Here we have 11 single layers. Their electron affinity, minimum direct gap and ionisation energy were computed with MS2, using VASP 6.6.1. Before these calculations, the crystal structures were relaxed with a different method, PBE+D3(BJ).

```
crystal    electron affinity (eV)  minimum direct gap (eV)  ionisation energy (eV)
WS2                         3.829                     1.98                     5.8
MoS2                        4.257                     1.80                     6.1
BiSbTe2Se                   4.367                     1.07                     5.2
ZnPbSe2                     4.489                     1.84                     6.1
SnSe2                       5.126                     1.39                     6.2
GeSn2Se6                    5.300                     1.10                     6.0
MgHgI4                      4.149                     2.33                     6.4
PtSnS4                      4.763                     2.11                     6.3
MoSe2                       3.852                     1.59                     5.4
CdPbI4                      3.729                     2.82                     6.3
PtO2                        5.251                     2.47                     7.3
```

The ionisation energy runs from 5.2 eV for BiSbTe2Se up to 7.3 eV for PtO2. As a rule, crystals with a higher ionisation energy here also have a larger minimum direct gap, though not every pair follows it. The tendency does not hold for SnSe2 and WS2. The ionisation energy is 6.2 eV for SnSe2 and 5.8 eV for WS2, while the minimum direct gap is 1.39 eV and 1.98 eV respectively, so the minimum direct gap of SnSe2 is smaller.